Tin-doped crystals compared by distance to the site's neighbours and substitution energy

The table below lists the distance to the site's neighbours and substitution energy of 15 tin-doped crystals. All values were calculated with HSE06 in the unnamed code.

| crystal | crystal structure | defect | mean distance to neighbours (Å) | substitution energy (eV) |
|---|---|---|---|---|
| Y5Si3 | P6_3/mcm | Sn-doped, cell of 32 atoms | 3.26 | -0.003 |
| In7Sb2As5 | C2/m | Sn-doped, cell of 28 atoms | 3.04 | 0.249 |
| Ga2Mo2C | P6_3/mmc | Sn-doped, cell of 40 atoms | 2.93 | 0.309 |
| GaTe | rock salt | Sn-doped, cell of 54 atoms | 3.04 | 0.312 |
| Ti2GaN | P6_3/mmc | Sn-doped, cell of 32 atoms | 2.91 | 0.519 |
| Ti2CuSb3 | P-4m2 | Sn-doped, cell of 24 atoms | 2.90 | 0.747 |
| HfSi2 | Cmcm | Sn-doped, cell of 30 atoms | 2.79 | 0.875 |
| Nb4Al3 | P6/mmm | Sn-doped, cell of 28 atoms | 2.87 | 1.095 |
| SiB3 | Imma | Sn-doped, cell of 32 atoms | 2.17 | 1.106 |
| V3Ge | Pm-3n | Sn-doped, cell of 32 atoms | 2.74 | 1.235 |
| NiSi | P2_13 | Sn-doped, cell of 32 atoms | 2.55 | 1.454 |
| Sr2ZnSb2 | Ibam | Sn-doped, cell of 30 atoms | 2.71 | 1.653 |
| TiPt3 | Cu3Au type | Sn-doped, cell of 32 atoms | 2.82 | 2.404 |
| ZnS | zinc blende | Sn-doped, cell of 32 atoms | 2.72 | 2.638 |
| TiS | NiAs type | Sn-doped, cell of 36 atoms | 2.63 | 5.417 |

The distance to the site's neighbours ranges from 2.17 Å for Sn-doped SiB3 to 3.26 Å for Sn-doped Y5Si3. Crystals with a higher substitution energy mostly have a smaller distance to the site's neighbours, though this is a tendency and not a strict rule. Compare Sn-doped TiPt3 with Sn-doped SiB3. Although Sn-doped TiPt3 has the higher substitution energy (2.404 eV versus 1.106 eV), its distance to the site's neighbours of 2.82 Å is larger than the 2.17 Å of Sn-doped SiB3. Compare Sn-doped Nb4Al3 and Sn-doped SiB3. Their substitution energies are almost equal, 1.095 eV and 1.106 eV, while the distance to the site's neighbours is 2.87 Å for Sn-doped Nb4Al3 and 2.17 Å for Sn-doped SiB3.

The defects are neutral, and their energies are for atoms exchanged with the pure elements.